# Zirconium-doped crystals: change in volume per atom and distance to the site's neighbours

This table gives change in volume per atom and distance to the site's neighbours for 11 zirconium-doped crystals, all values calculated with PET-OMat-S in UPET.

| crystal | crystal structure | defect | change in volume (%) | mean distance to neighbours (Å) |
|---|---|---|---|---|
| RbYO2 | R-3m | Zr-doped, cell of 28 atoms | -1.552 | 2.17 |
| La4Ti3O12 | R-3 | Zr-doped, cell of 38 atoms | -1.463 | 2.16 |
| ScCd3 | P6_3/mmc | Zr-doped, cell of 24 atoms | -0.159 | 3.13 |
| ScHf3 | P6_3/mmc | Zr-doped, cell of 24 atoms | -0.002 | 3.17 |
| Hf2WMoO10 | Cm | Zr-doped, cell of 28 atoms | 0.203 | 2.13 |
| Hf3Si2 | P4/mbm | Zr-doped, cell of 30 atoms | 0.209 | 2.79 |
| TaAlCo2 | Heusler | Zr-doped, cell of 32 atoms | 0.815 | 2.64 |
| Ba2HfTiO6 | Amm2 | Zr-doped, cell of 40 atoms | 0.861 | 2.09 |
| LiTaO3 | R3c | Zr-doped, cell of 40 atoms | 1.694 | 2.09 |
| WSiGe | Pmmn | Zr-doped, cell of 24 atoms | 2.340 | 2.76 |
| VC | rock salt | Zr-doped, cell of 32 atoms | 2.768 | 2.18 |

The distance to the site's neighbours of Zr-doped RbYO2 (2.17 Å) is close to that of Zr-doped VC (2.18 Å), while the change in volume per atom is -1.552 % and 2.768 % respectively. No consistent connection between distance to the site's neighbours and change in volume per atom appears in the table. The distance to the site's neighbours averages 2.13 Å among the 5 crystals that contain oxygen and 2.78 Å among the rest.